The surface energy and mean nearest-neighbour distance shown here were calculated for 10 films with (001) faces with SevenNet at the SevenNet-0 level.

```
crystal       crystal structure    film  surface energy (J/m²)  mean nearest-neighbour distance (Å)
BaGeO3(001)          P2_12_12_1   6.4 Å                   0.39                                1.953
Hf2NbN3(001)               Immm  19.0 Å                   2.31                                2.184
FeB(001)                   Pnma   5.9 Å                   2.58                                1.908
ZrC(001)              rock salt   7.0 Å                   1.76                                2.312
Co(001)                   Fd-3m   6.0 Å                   2.29                                2.340
TiO2(001)              I4_1/amd   7.2 Å                   1.02                                1.950
Al(001)                     fcc   8.1 Å                   0.70                                2.840
Ta(001)                     bcc   5.0 Å                   2.53                                2.793
Cu(001)                     fcc   7.3 Å                   1.50                                2.536
RbReO4(001)              I4_1/a  13.0 Å                   0.15                                1.960
```

Surface energy and mean nearest-neighbour distance do not appear to be linked in any clear way here. FeB(001) and Ta(001) nearly match in surface energy (2.58 J/m² and 2.53 J/m²), whereas their mean nearest-neighbour distances stand clearly apart at 1.908 Å and 2.793 Å.